**Calculated formation energy and net spin moment per atom for crystals of four elements**

The following table gives calculated values of formation energy and net spin moment per atom for 9 crystals of four elements. All calculations used PBEsol and were run in VASP 6.6.1.

| crystal | formation energy (eV/atom) | net moment per atom (μB) |
|---|---|---|
| TiTaAl3Co (Amm2) | −0.31 | 0.1 |
| Y2Ti2S3O3 (P-4m2) | −2.27 | 0.1 |
| MnCdAu2Cl6 (R3) | −0.63 | 0.5 |
| Fe2Pt2SnSb (R3m) | −0.09 | 1.1 |
| MnGaCu2Te4 (I-4) | −0.12 | 0.5 |
| ZrHf2V2S10 (R3m) | −1.01 | 0.2 |
| ZrMn2SnO6 (R3) | −2.09 | 0.0 |
| ZrVCoSi2 (I-4m2) | −0.62 | 0.4 |
| HfTi3CrN5 (I4mm) | −1.66 | 0.2 |

The net spin moment per atom ranges from 0.0 μB for ZrMn2SnO6 to 1.1 μB for Fe2Pt2SnSb. The net spin moment per atom and the formation energy tend to rise together: where the net spin moment per atom is larger, the formation energy is usually higher too.

The trend does not hold for every pair. MnCdAu2Cl6 has the larger net spin moment per atom (0.5 μB against 0.1 μB), yet its formation energy is lower than that of TiTaAl3Co (−0.63 eV/atom against −0.31 eV/atom). The mean net spin moment per atom is 0.1 μB over the 3 crystals that contain titanium and 0.5 μB over the rest.